### Calculated volume per atom and density for crystals that contain copper

Below you find the volume per atom and density for 12 crystals that contain copper. The numbers are calculated values. We used SevenNet-0+D3(BJ) in SevenNet. Unlike the other columns, the mean atomic mass depends only on the formula.

```
crystal       structure  volume per atom (Å³)  mean atomic mass (u)  density (g/cm³)
LiTa2CuO6            R3                  10.9                    53              8.1
CuBiO2             R-3m                  17.2                    76              7.3
ZrCuWO6          P4_2nm                  11.9                    48              6.7
CdCu2SiTe4        I-42m                  27.2                    97              5.9
CuBSe2            I-42d                  16.6                    58              5.8
InCuGeSe4           I-4                  24.8                    81              5.4
CuBSeS              P-4                  15.1                    46              5.1
Cu2Se             Pn-3m                  23.3                    69              4.9
CuInS2             Ama2                  20.8                    61              4.8
ScAlCu2O4          C2/m                  11.4                    33              4.8
CuSe2O5            C2/c                  13.5                    38              4.6
Rb2Ti2Cu2PN3       Fmm2                  18.7                    47              4.2
```

Compare the volume per atom with the mean atomic mass. On the whole, a larger volume per atom comes with a higher mean atomic mass. Take CuBSeS and LiTa2CuO6. The volume per atom of CuBSeS is larger, 15.1 Å³ against 10.9 Å³. But its mean atomic mass is lower, 46 u against 53 u. CdCu2SiTe4 has the largest volume per atom in the table, at 27.2 Å³. LiTa2CuO6 has the smallest volume per atom, at 10.9 Å³. The mean volume per atom is 13.0 Å³ for the 5 crystals that contain oxygen. It is 20.9 Å³ for all the others.

These results say nothing about whether each crystal can be made. Some of them exist only on paper.